**Computed density, volume per atom and lattice parameter b of some crystals of space group Pm that contain nitrogen**

Calculations with CHGNet 0.3.0 in the chgnet package give the density, volume per atom and lattice parameter b of the 10 crystals of space group Pm that contain nitrogen collected in the table. The column for mean atomic mass is included for comparison. It is fixed by the formula rather than obtained from the calculations.

```
crystal      density (g/cm³)  volume per atom (Å³)  mean atomic mass (u)   b (Å)
Si5GeN8                  3.5                  11.0                 23.22  2.9621
SiGe5N8                  4.8                  12.4                 35.95  3.1043
Si2Ge3SnN8               4.7                  12.8                 36.06  3.1096
AlGaIn2N4                5.9                  13.4                 47.80  3.3452
Nb2CN                    7.8                  11.3                 52.96  3.1494
ZrNb3CN3                 7.7                  11.4                 53.00  3.0821
GaIn3N4                  6.6                  14.9                 58.78  3.4775
Hf3Nb2Cr3N8              9.9                  10.4                 61.83  3.0697
La8Se3S3N4               5.3                  25.9                 83.36  4.0254
Hf2CN                   13.1                  12.1                 95.75  3.2456
```

As a rule, though not always, the crystals whose lattice parameter b is larger are also those whose volume per atom is larger. An exception is Nb2CN: its lattice parameter b is larger than that of SiGe5N8 (3.1494 Å against 3.1043 Å), yet its volume per atom is smaller (11.3 Å³ against 12.4 Å³). The largest lattice parameter b in the table belongs to La8Se3S3N4, at 4.0254 Å, and the smallest to Si5GeN8, at 2.9621 Å. The 3 crystals that contain germanium have a mean lattice parameter b of 3.0587 Å, the others one of 3.3421 Å.